**Crystals of space group P4/mmm that contain oxygen: net spin moment per atom and degree of spin polarisation near the Fermi level**

This table contains 14 crystals of space group P4/mmm that contain oxygen with their net spin moment per atom and degree of spin polarisation near the Fermi level, calculated with PBEsol in Quantum ESPRESSO. Crystal structures were relaxed with PBE before these calculations.

\begin{tabular}{lrr}
\hline
crystal & net moment per atom (μB) & degree of spin polarisation (\%) \\
\hline
LaTiAl2O6 & 0.100 & 99.9 \\
SrCoCO2 & 0.151 & 49.3 \\
Ca2VCoO6 & 0.169 & 64.2 \\
BaTi3O6 & 0.174 & 69.7 \\
Ca2VMnO6 & 0.280 & 27.4 \\
La2TiFeO6 & 0.308 & 38.4 \\
BaSrRu2O6 & 0.365 & 4.0 \\
Ca2TaFeO6 & 0.374 & 44.1 \\
Ba2MnNiO6 & 0.416 & 3.8 \\
Sr2MnCrO6 & 0.497 & 93.8 \\
Ba2FeNiO6 & 0.527 & 65.3 \\
Sr2MnCoO6 & 0.557 & 11.3 \\
LaYFe2O6 & 0.581 & 59.4 \\
CoAgO2 & 0.798 & 68.1 \\
\hline
\end{tabular}

The largest value of degree of spin polarisation near the Fermi level belongs to LaTiAl2O6 (99.9 %), the smallest to Ba2MnNiO6 (3.8 %). No clear dependence of degree of spin polarisation near the Fermi level on net spin moment per atom is apparent in these data.